**Overview of elastic constant C12 and elastic constant C13 in crystals of space group P4mm**

Calculated with PBEsol in GPAW 26.7.0, the elastic constant C12 and elastic constant C13 of 7 crystals of space group P4mm are collected in the table below.

```
crystal     C12 (GPa)  C13 (GPa)
K2Ag2TeSe        9.08         21
NaSr2SiI         9.10          1
Na2Ag2TeSe      14.60         28
Li2Ag2TeSe      16.15         33
NaLiAg2Se2      21.35         33
TiSnO3          89.40         61
TaWSi2Ge2      143.35         99
```

The table shows a tendency for a higher elastic constant C13 to go along with a higher elastic constant C12. One exception is K2Ag2TeSe: its elastic constant C13 is higher than that of NaSr2SiI (21 GPa against 1 GPa), yet its elastic constant C12 is lower (9.08 GPa against 9.10 GPa). Elastic constant C12 averages 15.29 GPa among the 4 crystals that contain selenium and 80.62 GPa among the others. Elastic constant C12 ranges from 9.08 GPa for K2Ag2TeSe to 143.35 GPa for TaWSi2Ge2.